The table lists the minimum optical phonon frequency, longitudinal speed of sound and shear modulus of 17 crystals that contain tin, as calculated with PET-OMat-S in UPET.

<table>
<tr><th>crystal</th><th>structure</th><th>min. optical phonon at Γ (cm⁻¹)</th><th>longitudinal speed of sound (km/s)</th><th>shear modulus (GPa)</th></tr>
<tr><td>LaOs3Sn2</td><td>P6/mmm</td><td>−87.85</td><td>4.235</td><td>54.3</td></tr>
<tr><td>MgCo2Sn2S2</td><td>C2/m</td><td>−48.00</td><td>4.245</td><td>33.5</td></tr>
<tr><td>HfNi4Sn</td><td>F-43m</td><td>−27.97</td><td>4.743</td><td>59.3</td></tr>
<tr><td>Ge4SnTe4S</td><td>R3m</td><td>31.27</td><td>3.066</td><td>17.6</td></tr>
<tr><td>SiGe5Sn6</td><td>Cm</td><td>32.72</td><td>3.983</td><td>27.7</td></tr>
<tr><td>Si3GeSn2</td><td>P3m1</td><td>39.50</td><td>4.408</td><td>22.1</td></tr>
<tr><td>InAu2SnSb</td><td>P3m1</td><td>42.02</td><td>2.544</td><td>3.6</td></tr>
<tr><td>CuAuPd4Sn2</td><td>Amm2</td><td>45.68</td><td>3.759</td><td>22.8</td></tr>
<tr><td>ZrHfSn2O8</td><td>Pm</td><td>46.68</td><td>3.725</td><td>22.0</td></tr>
<tr><td>TiSn3Se2S6</td><td>C2</td><td>48.73</td><td>3.973</td><td>23.1</td></tr>
<tr><td>CuAg2Sn</td><td>Pmn2_1</td><td>54.20</td><td>3.385</td><td>18.8</td></tr>
<tr><td>Ni2CuAuSn2</td><td>P-3m1</td><td>55.30</td><td>3.612</td><td>16.9</td></tr>
<tr><td>SrSnO3</td><td>cubic perovskite</td><td>56.05</td><td>6.513</td><td>86.7</td></tr>
<tr><td>Ti2HgSn</td><td>Pmmm</td><td>65.92</td><td>4.051</td><td>35.8</td></tr>
<tr><td>Ni4CuAgSn2</td><td>R-3m</td><td>69.78</td><td>4.250</td><td>23.8</td></tr>
<tr><td>Ge3Sn3N8</td><td>C2</td><td>82.92</td><td>5.946</td><td>66.5</td></tr>
<tr><td>TaSi5SnC5</td><td>P3</td><td>138.95</td><td>7.273</td><td>97.1</td></tr>
</table>

At the top of the range in longitudinal speed of sound stands TaSi5SnC5 with 7.273 km/s. At the bottom stands InAu2SnSb with 2.544 km/s. Where the shear modulus is higher, the longitudinal speed of sound is usually higher too. Not all crystals follow this pattern. For SiGe5Sn6, the shear modulus is 27.7 GPa and thus higher than the 22.1 GPa of Si3GeSn2, while the longitudinal speed of sound of SiGe5Sn6 (3.983 km/s) is lower than that of Si3GeSn2 (4.408 km/s). Among the listed crystals, 3 contain gold. Their mean longitudinal speed of sound is 3.305 km/s, compared with 4.557 km/s for the rest.

In the phonon table, negative frequencies are used to denote imaginary modes. Their presence indicates that the structure is not stable in this form.